### Mean nearest-neighbour distance and density for crystals that contain lead: calculated values

For 10 crystals that contain lead, the mean nearest-neighbour distance and density were calculated with PBE, using CP2K 2026.2, and are collected in the following table. The column with the mean atomic mass is given by the formula alone and is not a calculated result.

\begin{tabular}{lrrrr}
\hline
crystal & structure & mean nearest-neighbour distance (Å) & mean atomic mass (u) & density (g/cm³) \\
\hline
Nb3Pb & Cu3Au type & 3.0339 & 121 & 10.2 \\
CrPbO3 & cubic perovskite & 2.1050 & 61 & 8.7 \\
VPbO3 & cubic perovskite & 2.1166 & 61 & 8.5 \\
GePbC2 & P3m1 & 2.0804 & 76 & 8.0 \\
Nb3SnPb2O9 & P-3m1 & 2.2092 & 64 & 7.8 \\
Ti3Pb & P6\_3/mmc & 2.9173 & 88 & 7.7 \\
SnPbSO2 & Amm2 & 2.3305 & 78 & 7.2 \\
Si3Pb3N8 & Pm & 1.8676 & 58 & 6.7 \\
SiGe2PbN4 & I-4 & 1.9768 & 55 & 6.5 \\
CsPbBr3 & cubic perovskite & 3.2659 & 116 & 4.4 \\
\hline
\end{tabular}

The mean nearest-neighbour distance and the mean atomic mass broadly rise together: the crystals with a larger mean nearest-neighbour distance mostly have a higher mean atomic mass. This does not hold for VPbO3 and GePbC2. The mean nearest-neighbour distance of VPbO3 is larger (2.1166 Å against 2.0804 Å), but its mean atomic mass is lower, at 61 u against 76 u. The mean nearest-neighbour distance ranges from 1.8676 Å for Si3Pb3N8 to 3.2659 Å for CsPbBr3.